In this example, GPAW and r2SCAN were used to calculate the elastic constant C11, formation energy and Poisson's ratio for 8 crystals that contain niobium, and the results are collected in the table below.

```
crystal           C11 (GPa)  formation energy (eV/atom)  Poisson's ratio
NbP (I4_1md)            343                      −1.115            0.257
NbS (NiAs type)         266                      −1.101            0.263
NbAs (I4_1md)           290                      −0.805            0.267
NbB2 (P6/mmm)           610                      −0.757            0.213
NbTe4 (P4/mcc)           85                      −0.370            0.240
NbAg3Te3Se (R3m)         36                      −0.366            0.280
NbGe2 (P6_222)          293                      −0.347            0.200
NbCu3Te4 (I-42m)         71                      −0.165            0.395
```

Next, compare Poisson's ratio and elastic constant C11. In this table, a higher Poisson's ratio usually goes along with a lower elastic constant C11. Exceptions do occur, such as NbAs compared with NbTe4. With 0.267 against 0.240, NbAs has the higher Poisson's ratio, but its elastic constant C11 (290 GPa) is higher than that of NbTe4 (85 GPa). A quick scan shows that the Poisson's ratio ranges from 0.200 for NbGe2 up to 0.395 for NbCu3Te4.